Crystals of space group Pm-3m that contain oxygen and their formation energy and volume per atom

For 6 crystals of space group Pm-3m that contain oxygen, we compute the formation energy and volume per atom with mBEEF, using VASP, and collect the results in the table below.

```
crystal	formation energy (eV/atom)	volume per atom (Å³)
La3GaO	-1.49	24.8
La3YO	-1.24	27.7
MgFe3O4	-1.61	9.7
La3InO	-1.58	25.8
Mg3FeO4	-2.51	9.4
La3ScO	-1.24	26.5
```

- Of all the crystals here, La3YO shows the largest volume per atom, at 27.7 Å³, while Mg3FeO4 shows the smallest volume per atom, at 9.4 Å³.
- Most crystals follow one pattern here: the larger the volume per atom, the higher the formation energy.
- The trend breaks for La3InO and La3GaO. Although the volume per atom of La3InO is larger (25.8 Å³, compared with 24.8 Å³ for La3GaO), the formation energy of La3InO is lower (-1.58 eV/atom, compared with -1.49 eV/atom).